Crystals that contain oxygen, mean nearest-neighbour distance, effective hole mass and minimum direct gap

The table gives mean nearest-neighbour distance, effective hole mass and minimum direct gap for 6 crystals that contain oxygen, calculated with rVV10+U in the unnamed plane-wave code. Mean atomic mass needs no calculation and is derived from the formula.

\begin{tabular}{lrrrrr}
\hline
crystal & structure & mean nearest-neighbour distance (Å) & hole mass (mₑ) & mean atomic mass (u) & minimum direct gap (eV) \\
\hline
BaSrZrTiO6 & Pmmm & 2.19 & 1.373 & 46.0 & 2.592 \\
YScAl2O6 & I-42m & 1.96 & 1.062 & 28.4 & 2.948 \\
KLaZr2O6 & Amm2 & 2.21 & 1.423 & 45.6 & 3.442 \\
Hf3SnO8 & I-42m & 2.06 & 1.606 & 65.2 & 3.540 \\
Hf3TiO8 & I-42m & 2.00 & 1.666 & 59.3 & 3.684 \\
KLaHf2O6 & Amm2 & 2.21 & 1.405 & 63.1 & 3.686 \\
\hline
\end{tabular}

At the ends of the minimum direct gap range stand BaSrZrTiO6, with 2.592 eV, and KLaHf2O6, with 3.686 eV. Where the mean atomic mass is higher, the minimum direct gap is mostly larger too. BaSrZrTiO6 and YScAl2O6 go against this tendency. The mean atomic mass of BaSrZrTiO6 is 46.0 u and that of YScAl2O6 is 28.4 u, but the minimum direct gap of BaSrZrTiO6, 2.592 eV, is smaller than that of YScAl2O6, 2.948 eV. Averaged over the 3 crystals that contain hafnium, the minimum direct gap is 3.637 eV, against 2.994 eV for the rest.